## Comparing crystals of three elements by bulk modulus and maximum zone-centre phonon frequency without LO shift

What follows is a set of 10 crystals of three elements, with the bulk modulus and maximum zone-centre phonon frequency without LO shift of each worked out by calculation with PET-MAD-S 1.6 in UPET 0.3.1.

| crystal | structure | bulk modulus (GPa) | max. phonon at Γ, no LO shift (cm⁻¹) |
|---|---|---|---|
| Ga2BN3 | R3 | 237.53 | 948.66 |
| YGaN2 | P4/mmm | 178.68 | 559.30 |
| NbVP2 | Imm2 | 173.21 | 388.11 |
| Nb2CS | Imm2 | 195.00 | 527.15 |
| Ti3In3Ir2 | P-62m | 138.86 | 334.83 |
| Lu2ScCd9 | P-3m1 | 61.47 | 175.27 |
| Sn3Te2S | I4/mmm | 41.39 | 129.77 |
| Nb4P3C | P3m1 | 190.10 | 582.09 |
| HfTeF2 | P4/mmm | 81.45 | 395.14 |
| Si2Ge3C5 | Cm | 185.12 | 878.83 |

The bulk modulus and the maximum zone-centre phonon frequency without LO shift move together for most of these crystals, a higher bulk modulus generally coming with a higher maximum zone-centre phonon frequency without LO shift. One pair that breaks the pattern is Nb2CS and Si2Ge3C5. Although Nb2CS has a higher bulk modulus (195.00 GPa, compared with 185.12 GPa for Si2Ge3C5), its maximum zone-centre phonon frequency without LO shift is lower (527.15 cm⁻¹, compared with 878.83 cm⁻¹).